# Formation energies of crystals of space group P4/mmm

VASP 6.6.1 calculations with PBEsol supplied the formation energies of the 7 crystals of space group P4/mmm tabulated below. Mean atomic masses in the table come directly from the formulas, not from the calculations.

```
crystal	mean atomic mass (u)	formation energy (eV/atom)
Y2CdPdSn4	109	-0.60
ZrHfSe4	98	-1.01
Zn3InSe3S	72	-0.44
BaLa2HfO6	69	-2.46
BaNa4S2Br2	50	-1.41
Ca2NbSnO6	39	-2.50
Ca3ZrTi2O9	30	-3.19
```

Zn3InSe3S shows the highest formation energy in the table (-0.44 eV/atom), while Ca3ZrTi2O9 shows the lowest (-3.19 eV/atom). In most cases, a crystal whose formation energy is higher also has a higher mean atomic mass. Zn3InSe3S runs against this tendency: its formation energy of -0.44 eV/atom is higher than that of Y2CdPdSn4 (-0.60 eV/atom), yet its mean atomic mass, 72 u, is lower than the 109 u of Y2CdPdSn4.